# Densities of states near the Fermi level computed for crystals that contain iron

Table 1 gives calculated values of densities of states near the Fermi level for 9 crystals that contain iron. The calculations used r2SCAN and were run in the unnamed plane-wave code. The crystal structures were relaxed beforehand with PBE. Mean atomic masses are fixed by the composition. They do not depend on the calculations.

```
crystal     structure  DOS within 0.2 eV of the Fermi level (states/eV per atom)  mean atomic mass (u)
CrFeAs          P-62m                                                      0.911                 60.92
Ti4CrFe2Cu        R3m                                                      0.777                 52.34
FeO         rock salt                                                      0.632                 35.92
Ta6FeNi          Pm-3                                                      0.632                150.03
FeB              Pnma                                                      0.569                 33.33
FeReAs          P-62m                                                      0.555                105.66
Ti4CrFe2Ni        R3m                                                      0.549                 51.73
FeHgPt2        P4/mmm                                                      0.541                161.65
Al2FeB6          R-3m                                                      0.188                 19.41
```

Of the crystals listed, CrFeAs has the highest density of states near the Fermi level, at 0.911 states/eV per atom. The lowest density of states near the Fermi level belongs to Al2FeB6, at 0.188 states/eV per atom. Within this table, the density of states near the Fermi level and the mean atomic mass show no evident correlation. Averaged over the 3 crystals that contain chromium, the density of states near the Fermi level is 0.746 states/eV per atom. For the rest of the table the mean is 0.519 states/eV per atom.